This brief covers 17 films that contain aluminium. Their band gap, electron affinity and ionisation energy, as listed in the table, were calculated with HSE06@PBE in GPAW. Prior to these calculations, all structures were relaxed using r2SCAN.

| crystal | crystal structure | film | band gap (eV) | electron affinity (eV) | ionisation energy (eV) |
|---|---|---|---|---|---|
| AlGaO3(010) | Cc | 11.2 Å | 4.893 | 3.6 | 8.46 |
| AlN(001) | rock salt | 8.1 Å | 4.431 | 1.2 | 5.65 |
| GaAlN2(11-20) | P3m1 | 7.9 Å | 3.382 | 3.1 | 6.53 |
| Al2PN(010) | Cm | 10.4 Å | 3.320 | 2.8 | 6.15 |
| AlBPN(11-20) | P3m1 | 6.3 Å | 2.772 | 3.0 | 5.75 |
| AlGa2InP4(010) | Cm | 9.8 Å | 2.286 | 3.6 | 5.86 |
| AlSb(110) | zinc blende | 4.4 Å | 2.088 | 3.4 | 5.51 |
| Al2GaAsP2(11-20) | P3m1 | 7.8 Å | 1.997 | 3.9 | 5.93 |
| Al6SbAs3P2(010) | Cm | 18.2 Å | 1.975 | 3.5 | 5.48 |
| GaAlP2(11-20) | P3m1 | 5.8 Å | 1.919 | 4.3 | 6.20 |
| Al2GaAs2P(010) | Imm2 | 17.8 Å | 1.685 | 4.0 | 5.66 |
| AlB3P2N2(010) | Cm | 7.6 Å | 1.651 | 3.7 | 5.30 |
| Al2B3As5(100) | C2 | 12.4 Å | 1.423 | 3.5 | 4.90 |
| AlIn2As3(100) | I-4m2 | 10.5 Å | 1.406 | 3.9 | 5.29 |
| AlInSbP(11-20) | P3m1 | 6.4 Å | 1.399 | 4.1 | 5.51 |
| AlGa2Sb2As(010) | Imm2 | 8.6 Å | 1.289 | 3.7 | 4.97 |
| Al2GaAs3(010) | Imm2 | 6.1 Å | 0.983 | 4.6 | 5.58 |

In terms of electron affinity, Al2GaAs3(010) (4.6 eV) and AlN(001) (1.2 eV) mark the two ends of the range. In general, the electron affinity is smaller where the band gap is larger, although the trend is not strict.

The tendency does not hold for GaAlP2(11-20) compared with AlGa2Sb2As(010). Although the band gap of GaAlP2(11-20) is larger, 1.919 eV as opposed to 1.289 eV, its electron affinity of 4.3 eV is larger than the 3.7 eV of AlGa2Sb2As(010). A mean electron affinity of 2.8 eV is found for the 5 entries that contain nitrogen, as against 3.8 eV for the others.